For 12 films that contain zinc, the electron affinity, minimum direct gap and ionisation energy were calculated with AM05, using SIESTA. The values are collected below. Before these calculations, the structures had been relaxed with PBEsol.

```
crystal            crystal structure                    film  electron affinity (eV)  minimum direct gap (eV)  ionisation energy (eV)
Sr2Zn2BiAsF2(100)                  –  8 Å, Bi at the surface                    2.27                    0.245                     2.5
Sr2Zn2SbAsF2(100)                  –  8 Å, Sb at the surface                    2.26                    0.732                     3.0
SrZn2Sb2(11-20)                P-3m1                   9.0 Å                    2.63                    1.035                     3.5
SrZnAsF(100)                       –  8 Å, As at the surface                    1.95                    1.394                     3.3
Sr2Zn2AsPF2(100)                   –   8 Å, P at the surface                    1.79                    1.463                     3.2
ZnCdSe2(11-20)                   R3m                  10.3 Å                    3.98                    1.719                     5.7
InGaZnO4(11-20)                  R3m                   6.6 Å                    4.50                    1.802                     6.2
Zn5Te2Se2S(11-20)                R3m                   6.1 Å                    3.31                    2.192                     5.4
ZnSiN2(100)                   Pna2_1                  13.1 Å                    3.26                    2.221                     5.5
Zn2CdSeS2(100)                  Imm2                   5.9 Å                    3.53                    2.226                     5.8
ZnHgS2(11-20)                   P3m1                   3.9 Å                    3.42                    2.669                     6.1
MgZn2S3(100)                   I-4m2                   3.8 Å                    2.87                    3.427                     6.3
```

Sorting by electron affinity roughly sorts by ionisation energy as well, in the same direction. One case against the tendency: ZnCdSe2(11-20) has an electron affinity of 3.98 eV and MgZn2S3(100) one of 2.87 eV, but the ionisation energy of ZnCdSe2(11-20) (5.7 eV) is lower than that of MgZn2S3(100) (6.3 eV).